**Calculated volume per atom, elastic constant C44 and elastic constant C33 of crystals that contain sodium**

The following table contains calculated volume per atom, elastic constant C44 and elastic constant C33 for 14 crystals that contain sodium. The calculations were done with MACE-MPA-0+D3(BJ) in MACE 0.3.16.

| crystal | volume per atom (Å³) | C44 (GPa) | C33 (GPa) |
|---|---|---|---|
| NaLiTaNbSe6 (R3) | 22.6 | 0.7 | 76 |
| NaTlSe2 (R-3m) | 24.6 | 21.1 | 54 |
| Na2InH4ClO4 (P4/nmm) | 13.5 | 17.5 | 42 |
| Na2GaH4ClO4 (P4/nmm) | 12.1 | 19.6 | 50 |
| NaAgCO3 (P6_3/mmc) | 12.9 | 4.4 | 44 |
| NaNbO3 (P4/mbm) | 12.2 | 79.3 | 410 |
| NaTiCuN2 (P-4m2) | 13.8 | 6.8 | 94 |
| NaAgCl2 (P4/mmm) | 21.4 | 9.5 | 64 |
| Ba6Na2BiAsO12 (R-3) | 16.7 | 37.4 | 138 |
| NaTaSO2 (P4/mmm) | 15.5 | 46.7 | 233 |
| Na2ScH4ClO4 (P4/nmm) | 13.3 | 17.8 | 40 |
| BaNa2MgN2O8 (P-3) | 11.8 | 35.5 | 65 |
| NaNbO3 (R-3) | 13.0 | 27.4 | 97 |
| NaTaO3 (P4/mbm) | 12.0 | 84.1 | 449 |

As a rule, though with some exceptions, I find a higher elastic constant C44 for crystals whose elastic constant C33 is higher. The tendency does not hold for NaLiTaNbSe6 and Na2ScH4ClO4. The elastic constant C33 of NaLiTaNbSe6 is higher (76 GPa, against 40 GPa for Na2ScH4ClO4). Its elastic constant C44 is lower (0.7 GPa, against 17.8 GPa). Another exception concerns NaTiCuN2 and NaTlSe2. Although the elastic constant C33 of NaTiCuN2 is higher (94 GPa compared with 54 GPa), its elastic constant C44 (6.8 GPa) is lower than that of NaTlSe2 (21.1 GPa). Of the crystals in the table, NaTaO3 has the highest elastic constant C44 (84.1 GPa) and NaLiTaNbSe6 the lowest (0.7 GPa).